The outward shift of the neighbours and defect formation energy given here for 20 point defects in crystals that contain oxygen are calculated values (MACE-MPA-0, MACE).

```
crystal    crystal structure                                                                         defect  mean outward shift of neighbours (Å)  defect formation energy (eV)
GeSnO4                Pmn2_1                                     O vacancy (next to 3 Sn), cell of 23 atoms                                 0.016                          4.08
CuBiTeO               P4/nmm                                                   Bi vacancy, cell of 31 atoms                                 0.228                          0.25
HfTiO4                  P2_1                                                   Hf vacancy, cell of 23 atoms                                 0.259                         14.86
GeSn3O8                 Immm                              Ge-on-Sn antisite (site 2 of 2), cell of 24 atoms                                −0.096                          0.59
MgZn7O8                 Amm2                                      O vacancy (site 1 of 5), cell of 31 atoms                                −0.246                          4.29
BaTiO3                    Pm                                     O vacancy (next to 1 Ti), cell of 29 atoms                                 0.391                          4.86
Bi2SeO2               I4/mmm                                                   Bi vacancy, cell of 24 atoms                                 0.200                          3.65
ScZnInO4                 R3m                            O vacancy (next to 1 Sc and 3 Zn), cell of 27 atoms                                −0.146                          5.00
Ba2ZrNbO6             P4/mmm                            O vacancy (next to 1 Nb and 1 Zr), cell of 29 atoms                                −0.028                          6.31
Si2N2O                Cmc2_1                                                    O vacancy, cell of 39 atoms                                −0.233                          6.13
TiO2                  rutile                                                   Ti vacancy, cell of 23 atoms                                 0.197                         14.41
CaGa4O7                 C2/c                                      O vacancy (site 1 of 4), cell of 23 atoms                                −0.272                          4.17
Sc2GaInO6              P-3m1                            O vacancy (next to 3 Ga and 1 Sc), cell of 29 atoms                                 0.306                          3.89
ScInCu2O4               R-3m                                            Cu-on-Sc antisite, cell of 32 atoms                                 0.028                          7.92
Sr2CaO3                P-3m1  Ca-on-Sr antisite, −2.4% biaxial strain in the (0001) plane, cell of 24 atoms                                −0.060                         −0.46
In2Si2O7                C2/m                                                   Si vacancy, cell of 32 atoms                                −0.013                         14.63
MgZn3O4                 Amm2                                                   Mg vacancy, cell of 31 atoms                                 0.234                          6.53
Mg3Zn5O8                  Pm                              Mg-on-Zn antisite (site 2 of 5), cell of 32 atoms                                −0.019                         −2.41
Na2SeO3                 P321                                                   Se vacancy, cell of 35 atoms                                −0.540                          7.20
ScTaO4                  P2/c                                            Ta-on-Sc antisite, cell of 24 atoms                                −0.081                          3.48
```

With 0.391 Å, the outward shift of the neighbours of the O vacancy in BaTiO3 is the largest in the set. With −0.540 Å, that of the Se vacancy in Na2SeO3 is the smallest. Within this table, the outward shift of the neighbours cannot be inferred from the defect formation energy. The two show no clear trend. For the 3 crystals that contain titanium, the mean outward shift of the neighbours is 0.282 Å. For the remaining crystals it is −0.042 Å.